Calculated volume per atom and formation energy for crystals of space group C2/m that contain sulfur

For 10 crystals of space group C2/m that contain sulfur, volume per atom and formation energy were calculated with SevenNet-0 using SevenNet. The results are tabulated below. Unlike the other columns, the mean atomic mass comes from the formula alone.

```
crystal     volume per atom (Å³)  formation energy (eV/atom)  mean atomic mass (u)
Ti2NiSe2S2                 17.16                      -1.066                 53.78
MgTi2Se2S2                 19.25                      -1.300                 48.87
AlWS4                      19.86                      -0.674                 56.51
TiMo2SnS8                  20.74                      -0.748                 51.25
Ta2SO4                     21.29                      -2.327                 65.42
Pd3Bi2S2                   21.54                      -0.369                114.48
Pb6SeS5                    27.61                      -0.546                123.54
Sn2Te2SeS                  30.25                      -0.248                100.61
Pb2TeS                     31.23                      -0.467                143.51
Pb4Te2SeS                  31.95                      -0.491                149.38
```

Where the mean atomic mass is higher, the volume per atom is mostly larger as well. An exception: the mean atomic mass of Ti2NiSe2S2 is higher than that of MgTi2Se2S2 (53.78 u against 48.87 u), whereas its volume per atom is smaller (17.16 Å³ against 19.25 Å³). The largest volume per atom is found for Pb4Te2SeS and the smallest volume per atom for Ti2NiSe2S2, at 31.95 Å³ and 17.16 Å³. Averaged over the 3 crystals that contain tellurium, the volume per atom is 31.14 Å³. For the rest it is 21.06 Å³.